Crystals of space group R3m: calculated mean nearest-neighbour distance and minimum direct gap

Using the unnamed code at the PBEsol level, we calculated the mean nearest-neighbour distance and minimum direct gap of 9 crystals of space group R3m. The results are tabulated below.

| crystal | mean nearest-neighbour distance (Å) | minimum direct gap (eV) |
|---|---|---|
| Mg2Zn3O5 | 1.9714 | 1.2 |
| Mg2Zn3S5 | 2.3488 | 2.3 |
| ZnAlPSe | 2.3641 | 2.0 |
| AlGa3As2P2 | 2.3883 | 1.1 |
| Mg2Zn3Se5 | 2.4702 | 1.5 |
| Zn5Te4Se | 2.5678 | 0.7 |
| Mg4TeSe3 | 2.5931 | 1.5 |
| Mg2Cd2TeSe3 | 2.6112 | 0.8 |
| Cd2TeSe | 2.6780 | 0.2 |

Cd2TeSe tops the table for mean nearest-neighbour distance with 2.6780 Å, while Mg2Zn3O5 comes last with 1.9714 Å. There is a broad tendency for a larger minimum direct gap to go with a smaller mean nearest-neighbour distance. For Mg4TeSe3 and AlGa3As2P2 the pattern is reversed: Mg4TeSe3 has the larger minimum direct gap (1.5 eV vs 1.1 eV) but the larger mean nearest-neighbour distance (2.5931 Å vs 2.3883 Å). In the series Mg2Zn3O5 1.9714 Å, Mg2Zn3S5 2.3488 Å, Mg2Zn3Se5 2.4702 Å, where only one element changes down a group, the mean nearest-neighbour distance rises at every step.